The ionisation energy and surface energy given here for 10 films with (110) faces are computed values. They come from r2SCAN calculations carried out with VASP 6.6.1.

```
crystal        crystal structure    film  ionisation energy (eV)  surface energy (J/m²)
SrCaPCl(110)              P4/mmm  12.1 Å                    3.49                   0.33
InAs(110)            zinc blende  12.9 Å                    5.10                   0.57
Ba2MgSO6(110)              Fm-3m   8.2 Å                    5.17                   1.09
BAs(110)             zinc blende  15.2 Å                    5.28                   1.59
SnSeS(110)                  Imma  10.6 Å                    6.05                   0.33
ZnS(110)             zinc blende   9.5 Å                    6.28                   0.55
NbBiO4(110)               Cmc2_1   7.6 Å                    7.02                   0.52
LiCl(110)              rock salt   7.2 Å                    7.14                   0.38
TiO2(110)               P4_2/mnm  16.2 Å                    7.64                   0.82
BSbO4(110)              I4_1/amd   8.9 Å                    8.51                   1.40
```

Knowing the surface energy of a crystal in this table does not help predict its ionisation energy.